### Point defects in crystals that contain hydrogen: maximum gap near the Fermi level, maximum atomic spin moment, distance to the site's neighbours and change in volume per atom

The following table reports calculated maximum gap near the Fermi level, maximum atomic spin moment, distance to the site's neighbours and change in volume per atom for 7 point defects in crystals that contain hydrogen. The calculations were made with PBE, and GPAW was used throughout.

```
crystal,crystal structure,defect,max. gap near the Fermi level (eV),max. spin moment of an atom (μB),mean distance to neighbours (Å),change in volume (%)
RbNaHI,P4mm,25% Te,2.959,0.292,3.20,-0.79
NaH,I4/mmm,"Ba-doped, +1% biaxial strain in the (001) plane, cell of 32 atoms",2.711,0.069,2.62,4.06
NaLi3H4,Pm-3m,"Hg-doped, cell of 64 atoms",2.278,0.262,2.21,1.78
NaH2N,Fddd,"C-doped, cell of 32 atoms",1.361,0.254,1.12,1.87
CaH2,Pnma,"Cu-doped, cell of 24 atoms",1.215,0.288,2.25,-0.30
BaNaPdH3,P6_3/mmc,"Sr-doped, cell of 36 atoms",1.039,0.045,2.58,1.81
LiH,rock salt,"Co-doped, cell of 54 atoms",0.965,1.485,1.79,-1.42
```

Crystals with a larger maximum atomic spin moment tend, on the whole, to have a smaller change in volume per atom. Compare Ba-doped NaH and Sr-doped BaNaPdH3: the maximum atomic spin moment is larger for Ba-doped NaH (0.069 μB against 0.045 μB), whereas the change in volume per atom of Ba-doped NaH is larger (4.06 % against 1.81 %). This does not follow the tendency.